Calculated mean nearest-neighbour distance and density of states near the Fermi level of crystals of space group P-3m1 that contain tantalum

This table gives calculated mean nearest-neighbour distance and density of states near the Fermi level for 11 crystals of space group P-3m1 that contain tantalum. The method is PBE, and the program is SIESTA 5.4.2.

```
crystal  mean nearest-neighbour distance (Å)  DOS within 0.2 eV of the Fermi level (states/eV per atom)
HfTa                                   3.038                                                      1.523
ScTa                                   3.024                                                      1.246
TiTa                                   2.892                                                      1.462
Ta2Nb                                  2.852                                                      1.339
TaAl                                   2.832                                                      0.607
Hf2TaC3                                2.283                                                      0.232
TaNbC2                                 2.242                                                      0.444
TaNb2C3                                2.236                                                      0.339
TaMoC2                                 2.235                                                      0.577
TaW3N4                                 2.188                                                      0.301
TaMo3N4                                2.180                                                      0.373
```

Of all entries, HfTa shows the largest mean nearest-neighbour distance and TaMo3N4 the smallest mean nearest-neighbour distance. There is a tendency for the mean nearest-neighbour distance to be larger in crystals whose density of states near the Fermi level is higher. Compare TaMoC2 with Hf2TaC3: a higher density of states near the Fermi level for TaMoC2 (0.577 states/eV per atom against 0.232 states/eV per atom) comes with a smaller mean nearest-neighbour distance (2.235 Å against 2.283 Å).